Calculated defect formation energy, outward shift of the neighbours and maximum shift of a host atom for point defects in crystals that contain tellurium

Here are calculated values for 9 point defects in crystals that contain tellurium, covering defect formation energy, outward shift of the neighbours and maximum shift of a host atom, obtained with MACE-MPA-0 using MACE.

```
crystal     crystal structure                                                                                           defect  defect formation energy (eV)  mean outward shift of neighbours (Å)  max. shift of a host atom (Å)
HfTeS                       –                                                              Hf vacancy, sheet, cell of 35 atoms                         4.654                                 0.320                           0.32
Ba2TeO                   C2/m                          O vacancy, +0.75% biaxial strain in the (11-20) plane, cell of 35 atoms                         4.666                                 0.271                           0.33
Sc2GeTe4                I-4m2                                                       Sc vacancy (site 1 of 2), cell of 34 atoms                         3.182                                 0.064                           0.22
Mo3Te2Se3S                  –                                                Se vacancy (site 2 of 3), sheet, cell of 26 atoms                         2.662                                 0.041                           0.07
ReTeS                   F-43m                                                               Re-on-S antisite, cell of 24 atoms                         3.835                                −0.017                           0.04
ZnHg2Te3                   C2                                                Zn-on-Te antisite (2-fold site), cell of 24 atoms                         1.062                                −0.049                           0.39
SnTe                     R-3m                   Sn-on-Te antisite, +0.75% biaxial strain in the (0001) plane, cell of 32 atoms                         1.775                                −0.084                           0.08
Zn3TeSeS                 P3m1  Zn vacancy (next to 3 Se and 1 Te), +0.75% biaxial strain in the (0001) plane, cell of 23 atoms                         2.125                                −0.126                           0.26
WTeSe                       –                                                              Se vacancy, sheet, cell of 35 atoms                         2.475                                −0.155                           0.25
```

In this table the outward shift of the neighbours and the maximum shift of a host atom show no clear relation to each other. Of all the entries, the Zn-on-Te antisite in ZnHg2Te3 shows the largest maximum shift of a host atom (0.39 Å) and the Re-on-S antisite in ReTeS the smallest (0.04 Å).